For 12 point defects in crystals that contain ruthenium, the distance to the site's neighbours and substitution energy were calculated with r2SCAN using VASP, and the results are collected in the table below.

```
crystal,crystal structure,defect,mean distance to neighbours (Å),substitution energy (eV)
Al2Ru,I4/mmm,"Cd-doped, cell of 48 atoms",2.846,2.271
RuO2,P4_2/mnm,"Zr-doped, cell of 24 atoms",2.076,-6.268
Sr2TiRuO6,P4/mmm,"H-doped, cell of 40 atoms",1.850,3.243
TiNbAl2Ru4,R-3m,"Hf-doped, cell of 32 atoms",2.680,-0.126
AlRu,CsCl type,"Si-doped, cell of 32 atoms",2.528,-0.354
RuS2,Pa-3,"N-doped, cell of 24 atoms",2.182,3.257
Ru4AsP,P4mm,"Ge-doped, cell of 24 atoms",2.596,0.081
AlRu2Mo,Heusler,"Si-doped, cell of 32 atoms",2.557,0.706
RuBiO3,R3c,"Sn-doped, cell of 30 atoms",2.247,-0.370
NbRu3,Cu3Au type,"Ta-doped, cell of 32 atoms",2.738,-0.174
Al2CuRu,P4/mmm,"Cd-doped, cell of 32 atoms",2.658,1.911
PtRu2,R32,"Cu-doped, cell of 24 atoms",2.713,0.378
```

For this set of crystals, the distance to the site's neighbours neither rises nor falls consistently with the substitution energy. The substitution energy ranges from -6.268 eV for Zr-doped RuO2 to 3.257 eV for N-doped RuS2. We treat the defects as neutral and give their energies for exchange of atoms with the pure elements.